Table of calculated formation energy, band gap and volume per atom: crystals of space group Pmma that contain oxygen

Below are 8 crystals of space group Pmma that contain oxygen, each with its formation energy, band gap and volume per atom as calculated with PBE in the unnamed code.

| crystal | formation energy (eV/atom) | band gap (eV) | volume per atom (Å³) |
|---|---|---|---|
| ZnCdSiO4 | -1.66 | 1.11 | 11.380 |
| TiWO5 | -2.37 | 0.48 | 12.134 |
| ZnCdGeO4 | -1.34 | 0.65 | 12.168 |
| SrRu2PbO6 | -1.36 | 0.00 | 12.542 |
| ZnCdSnO4 | -1.39 | 0.44 | 13.344 |
| ZnCdPbO4 | -1.07 | 0.00 | 14.127 |
| NbVO4 | -2.41 | 0.00 | 17.916 |
| InAg3O2 | -0.18 | 0.00 | 19.996 |

With only one element exchanged down its group, the band gap drops step by step: ZnCdSiO4 1.11 eV, ZnCdGeO4 0.65 eV, ZnCdSnO4 0.44 eV, ZnCdPbO4 0.00 eV. A larger volume per atom tends to go with a smaller band gap in this table. The tendency does not hold between ZnCdGeO4 and TiWO5: the volume per atom is 12.168 Å³ for ZnCdGeO4 and 12.134 Å³ for TiWO5, but the band gap is 0.65 eV for ZnCdGeO4 and 0.48 eV for TiWO5, so ZnCdGeO4 has the larger band gap. The 4 crystals that contain cadmium have a mean band gap of 0.55 eV, the others a mean of 0.12 eV.